The table lists the maximum atomic spin moment and work function of 11 single layers, calculated with r2SCAN in the unnamed code. All calculations use structures relaxed beforehand with PBEsol.

```
crystal      max. spin moment of an atom (μB)  work function (eV)
MnFeBr4                                 4.461                5.16
Zr2VWSe8                                1.738                5.35
ReW2MoSe4S4                             0.524                3.90
MnFeCl4                                 4.401                5.30
CoPd5Br2                                2.445                5.26
VPd5Br2                                 1.450                5.05
NiCuO4                                  0.446                8.02
TiPO3                                   0.646                4.27
ReW2MoSe8                               0.576                3.80
MnFeI4                                  4.494                4.99
CrNiS2Br2                               2.657                5.73
```

Sorting by work function leaves the maximum atomic spin moment without a recognizable pattern. The 3 crystals that contain selenium have a mean work function of 4.35 eV, the others a mean of 5.47 eV.